The longitudinal speed of sound, transverse speed of sound, bulk modulus and formation energy were calculated for 9 crystals of space group C2/m. The method is MACE-MPA-0. The program is MACE 0.3.16.

| crystal | longitudinal speed of sound (km/s) | transverse speed of sound (km/s) | bulk modulus (GPa) | formation energy (eV/atom) |
|---|---|---|---|---|
| Mg4ZrHfO8 | 6.99 | 3.83 | 141.9 | −3.1174 |
| Al6PtRu5 | 6.62 | 3.81 | 214.8 | −0.7832 |
| TiTaAl2 | 5.80 | 3.05 | 152.9 | −0.3278 |
| InCo2 | 4.30 | 2.01 | 118.6 | 0.2124 |
| MgHf4Al6Au | 5.36 | 3.11 | 134.2 | −0.4066 |
| Y2ScCu3O6 | 6.00 | 2.87 | 118.0 | −2.4890 |
| KHgSe | 2.46 | 1.20 | 22.8 | −0.6834 |
| ZrTi5N6 | 8.78 | 5.01 | 249.7 | −1.7350 |
| ZrHfTi2N4 | 7.28 | 4.05 | 252.4 | −1.7443 |

The largest value of the formation energy is 0.2124 eV/atom, for InCo2. The smallest is −3.1174 eV/atom, for Mg4ZrHfO8. The formation energy and the longitudinal speed of sound tend to move in opposite directions. A higher formation energy mostly goes with a lower longitudinal speed of sound. Compare TiTaAl2 and KHgSe. TiTaAl2 has a higher formation energy, −0.3278 eV/atom against −0.6834 eV/atom. Yet its longitudinal speed of sound is higher, 5.80 km/s against 2.46 km/s. The mean formation energy is −2.1989 eV/atom for the crystals that contain zirconium. There are 3 of them. The mean for all other crystals is −0.7463 eV/atom.